**Crystals that contain silver: mean nearest-neighbour distance and density**

I calculated the mean nearest-neighbour distance and density of 10 crystals that contain silver with CHGNet 0.3.0 in the chgnet package, and the results are in the table below. The mean atomic mass needs no calculation of this kind, since it follows from the formula of each crystal.

```
crystal	structure	mean atomic mass (u)	mean nearest-neighbour distance (Å)	density (g/cm³)
AlCoAgO3	Imm2	40	1.99	5.703
TiAg2WO6	R3	54	2.00	7.460
AlGa2Ag3O6	C2/m	49	2.00	6.667
GaAgO2	R-3m	52	2.05	6.930
YAgO2	P6_3/mmc	57	2.14	5.571
Ti2Cr2CuAgS8	Imm2	45	2.37	4.030
CuAgHgGeSe4	Ama2	95	2.46	6.110
AlCu3Ag4	Pmm2	81	2.66	8.739
AgIr	Cmmm	150	2.71	15.333
LaAg	CsCl type	123	3.32	7.249
```

Crystals with a larger mean nearest-neighbour distance mostly have a higher mean atomic mass as well. Ti2Cr2CuAgS8 and TiAg2WO6 go against this. The mean nearest-neighbour distance of Ti2Cr2CuAgS8 is larger (2.37 Å against 2.00 Å), but its mean atomic mass is lower than that of TiAg2WO6 (45 u against 54 u). Of all the crystals here, LaAg has the largest mean nearest-neighbour distance (3.32 Å), while AlCoAgO3 has the smallest (1.99 Å).